### Mean nearest-neighbour distance, formation energy and elastic constant C33 of crystals of four elements

Below are 9 crystals of four elements with their mean nearest-neighbour distance, formation energy and elastic constant C33. I computed every value in UPET 0.3.1 at the PET-OMAD-S level.

\begin{tabular}{lrrrr}
\hline
crystal & structure & mean nearest-neighbour distance (Å) & formation energy (eV/atom) & C33 (GPa) \\
\hline
Ta2NbSi3C6 & P3m1 & 1.9579 & 0.040 & 361 \\
HfTi3WC5 & R3m & 2.1718 & -0.764 & 446 \\
GaAuSiSe4 & I-4 & 2.3589 & -0.353 & 64 \\
In2BBi2P & I-4m2 & 2.4957 & 0.323 & 80 \\
Cd8TeSe4S3 & R3m & 2.5785 & -0.550 & 80 \\
Ge2SnSe2S & P3m1 & 2.6904 & -0.316 & 49 \\
Zr2Pd12Si3Ge & P-6 & 2.5769 & -0.702 & 203 \\
KCu2BN2 & I4/mmm & 1.8494 & 0.001 & 201 \\
Al2InP2N & I-4m2 & 2.2017 & -0.475 & 101 \\
\hline
\end{tabular}

Of all the crystals here, HfTi3WC5 has the highest elastic constant C33 (446 GPa) and Ge2SnSe2S the lowest elastic constant C33 (49 GPa). Most crystals with a larger mean nearest-neighbour distance come out with a lower elastic constant C33.

Compare HfTi3WC5 with KCu2BN2. With 2.1718 Å against 1.8494 Å, HfTi3WC5 has a larger mean nearest-neighbour distance, yet its elastic constant C33 of 446 GPa is higher than the 201 GPa of KCu2BN2. I see the same kind of exception for Zr2Pd12Si3Ge and GaAuSiSe4. With 2.5769 Å, Zr2Pd12Si3Ge has a larger mean nearest-neighbour distance than GaAuSiSe4 with 2.3589 Å, but its elastic constant C33 of 203 GPa is higher than the 64 GPa of GaAuSiSe4. HfTi3WC5 and Al2InP2N show how far apart the elastic constant C33 can be at nearly equal mean nearest-neighbour distance: 2.1718 Å and 2.2017 Å for the mean nearest-neighbour distance, 446 GPa and 101 GPa for the elastic constant C33. Averaged over the 3 crystals that contain selenium, the elastic constant C33 is 64 GPa. For the rest it is 232 GPa.